Using the unnamed code and r2SCAN+D3(BJ)-ATM, we determined the band gap, lattice parameter c, lattice parameter b and mean nearest-neighbour distance of 6 crystals of space group Amm2 that contain phosphorus. The table summarizes these results. Whether every crystal considered here can be synthesised was not addressed by these calculations, and some of them are known only in theory.

| crystal | band gap (eV) | c (Å) | b (Å) | mean nearest-neighbour distance (Å) |
|---|---|---|---|---|
| In4SbAs2P | 0.000 | 12.3013 | 8.71 | 2.62 |
| GaIn3As3P | 0.389 | 11.8616 | 8.38 | 2.50 |
| Al4SbAs2P | 1.051 | 11.4631 | 8.12 | 2.44 |
| Ga4SbAs2P | 0.233 | 11.4183 | 8.09 | 2.43 |
| Ga3InAsP3 | 1.384 | 11.2229 | 7.92 | 2.38 |
| AlGa2InP4 | 1.456 | 11.1402 | 7.85 | 2.38 |

The mean nearest-neighbour distance tended to rise with the lattice parameter b. Replacing one element by the next member of its group did not change the mean nearest-neighbour distance in a single direction: Al4SbAs2P 2.44 Å, Ga4SbAs2P 2.43 Å, In4SbAs2P 2.62 Å.